# Computed minimum direct gaps for crystals that contain tellurium

The following table contains the minimum direct gaps of 10 crystals that contain tellurium. These values were obtained by calculation with PBEsol, run in GPAW. These calculations were based on structures that had earlier been relaxed with r2SCAN. No calculation was needed for the mean atomic mass, which was derived from the formula of each crystal.

\begin{tabular}{lrrr}
\hline
crystal & structure & minimum direct gap (eV) & mean atomic mass (u) \\
\hline
Mg3CdTe2S2 & Cmm2 & 1.3 & 63.1 \\
Pb4Te2SeS & P3m1 & 0.9 & 149.4 \\
MgZnTe2 & R3m & 1.3 & 86.2 \\
MgCdHgTe3 & Imm2 & 0.5 & 120.0 \\
BaTiTe3 & P3m1 & 0.4 & 113.6 \\
NaTeHO4 & P2\_1/c & 2.4 & 30.8 \\
SrMgTe2 & R-3m & 1.9 & 91.8 \\
ZnCdHgTe3 & Cm & 0.2 & 126.9 \\
LiAlTe2 & I-42d & 2.3 & 72.3 \\
MgPb2TeO6 & Fm-3m & 2.4 & 66.2 \\
\hline
\end{tabular}

Crystals with a larger minimum direct gap tended to have a lower mean atomic mass. This tendency did not hold for Pb4Te2SeS and BaTiTe3. Although Pb4Te2SeS had the larger minimum direct gap (0.9 eV against 0.4 eV), its mean atomic mass of 149.4 u was higher than the 113.6 u of BaTiTe3. Splitting the table gave a mean minimum direct gap of 0.7 eV for the 3 crystals that contain cadmium and of 1.7 eV for the others.

It should be kept in mind that calculations of this kind did not establish that each crystal could be prepared, and some existed only in theory.